# Films that contain tin: work function and mean nearest-neighbour distance

The table lists 19 films that contain tin with their work function and mean nearest-neighbour distance. All values were calculated with PBE in CP2K.

\begin{tabular}{lrrrr}
\hline
crystal & crystal structure & film & work function (eV) & mean nearest-neighbour distance (Å) \\
\hline
Tl3SnPb2(11-20) & – & 10 Å, Sn at the surface & 3.7 & 3.334 \\
Si3Ge3Sn2Pb4(010) & – & 8 Å, Pb at the surface & 3.9 & 2.623 \\
Sn2Bi3(11-20) & – & 12 Å, Sn at the surface & 3.9 & 3.033 \\
GeSn(10-10) & NiAs type & 14.2 Å & 4.0 & 2.895 \\
CdSn2(001) & – & 8 Å, Sn at the surface & 4.0 & 3.165 \\
Ta3Si3GeSn2(001) & – & 13 Å, Sn at the surface & 4.1 & 2.653 \\
CuSn(10-10) & – & 7 Å, Sn at the surface & 4.2 & 2.574 \\
Sn2SeS(11-20) & R-3m & 6.3 Å & 4.3 & 2.864 \\
SnBi(100) & – & 9 Å, Sn at the surface & 4.3 & 3.134 \\
SiGeSn2(010) & – & 8 Å, Sn at the surface & 4.3 & 2.603 \\
CuAg2Sn(010) & P2\_1/m & 7.0 Å & 4.4 & 2.794 \\
Ni4Si2GeSn(001) & – & 12 Å, Sn at the surface & 4.4 & 2.337 \\
Cu3Sn(0001) & – & 8 Å, Sn at the surface & 4.5 & 2.654 \\
Hf3Sn3Se2O10(010) & – & 10 Å, Se at the surface & 4.5 & 2.109 \\
Cu6RhSn(0001) & – & 8 Å, Rh at the surface & 4.9 & 2.615 \\
Cu6IrSn(0001) & – & 8 Å, Ir at the surface & 5.0 & 2.605 \\
SnSe2(11-20) & P6\_222 & 10.0 Å & 5.1 & 2.572 \\
Hf3Sn3S2O10(010) & – & 10 Å, S at the surface & 5.3 & 2.092 \\
HfSnSe4(001) & I4\_1/a & 3.4 Å & 6.0 & 2.618 \\
\hline
\end{tabular}

A larger mean nearest-neighbour distance tends to go with a smaller work function. The rule does not hold for every pair. Against the trend, the work function of SnBi(100) is larger than that of Si3Ge3Sn2Pb4(010), at 4.3 eV against 3.9 eV. This holds although the mean nearest-neighbour distance of SnBi(100) is larger, at 3.134 Å against 2.623 Å.